In the following table you will find 9 films that contain boron together with their surface energy, density of states near the Fermi level and mean nearest-neighbour distance. All of these numbers were calculated with r2SCAN in the unnamed code.

| crystal | crystal structure | film | surface energy (J/m²) | DOS within 0.2 eV of the Fermi level (states/eV per atom) | mean nearest-neighbour distance (Å) |
|---|---|---|---|---|---|
| TiNbB2(010) | Amm2 | 6.5 Å | 3.72 | 0.663 | 2.034 |
| Ni2B(100) | I4/mcm | 7.5 Å | 2.95 | 0.645 | 2.001 |
| Co2MoB4(001) | Immm | 6.2 Å | 2.62 | 0.595 | 1.927 |
| W2B(101) | I4/mcm | 9.0 Å | 3.51 | 0.514 | 2.318 |
| Ta2BP(11-20) | R-3m | 8.3 Å | 2.61 | 0.499 | 2.277 |
| HfB2(10-11) | P6/mmm | 6.4 Å | 3.04 | 0.263 | 1.983 |
| ThB6(311) | Pm-3m | 4.9 Å | 2.27 | 0.243 | 1.812 |
| NbB2(10-11) | P6/mmm | 8.3 Å | 1.86 | 0.232 | 1.953 |
| AlB2(10-11) | P6/mmm | 18.3 Å | 1.49 | 0.090 | 1.912 |

I find the highest density of states near the Fermi level for TiNbB2(010), 0.663 states/eV per atom, and the lowest for AlB2(10-11), 0.090 states/eV per atom. As a tendency, the density of states near the Fermi level and the surface energy rise together in this table. Ni2B(100) and W2B(101) go against this: with 0.645 states/eV per atom against 0.514 states/eV per atom, Ni2B(100) has the higher density of states near the Fermi level, while its surface energy (2.95 J/m²) is lower than that of W2B(101) (3.51 J/m²). Another case I want to point out involves Co2MoB4(001) and HfB2(10-11). I obtain a density of states near the Fermi level of 0.595 states/eV per atom for Co2MoB4(001) and 0.263 states/eV per atom for HfB2(10-11), so Co2MoB4(001) has the higher density of states near the Fermi level. The surface energy of Co2MoB4(001), however, is lower, with 2.62 J/m² for Co2MoB4(001) against 3.04 J/m² for HfB2(10-11).